Crystals of space group R32 with their calculated formation energy and minimum optical phonon frequency

Listed are 9 crystals of space group R32 and their formation energy and minimum optical phonon frequency. The calculations used PBEsol and were carried out in the unnamed code.

```
crystal    formation energy (eV/atom)  min. optical phonon at Γ (cm⁻¹)
SrSc2HfO6                       −3.29                          −214.95
LaScIn2O6                       −2.42                          −233.78
Ba6Pd5O15                       −1.63                          −239.65
GaInS3                          −0.57                            65.92
Pd5Sn                           −0.36                            75.64
Ti3Al2Mo3                       −0.27                            97.78
Ti3Ta3Al2                       −0.17                            74.88
Ti3Al2W3                        −0.16                            70.53
Si5Sn                            0.35                            79.37
```

The minimum optical phonon frequency ranges from −239.65 cm⁻¹ for Ba6Pd5O15 to 97.78 cm⁻¹ for Ti3Al2Mo3. There is a broad trend in the table. A higher minimum optical phonon frequency tends to go with a higher formation energy, though not in every case. Not every crystal fits. SrSc2HfO6 has the higher minimum optical phonon frequency (−214.95 cm⁻¹, against −239.65 cm⁻¹ for Ba6Pd5O15) but the lower formation energy (−3.29 eV/atom, against −1.63 eV/atom). The mean minimum optical phonon frequency is −229.46 cm⁻¹ for the 3 crystals that contain oxygen and 77.35 cm⁻¹ for all others.

Negative values in the table are imaginary frequencies, written with a minus sign. Where one appears, the structure is not stable as given.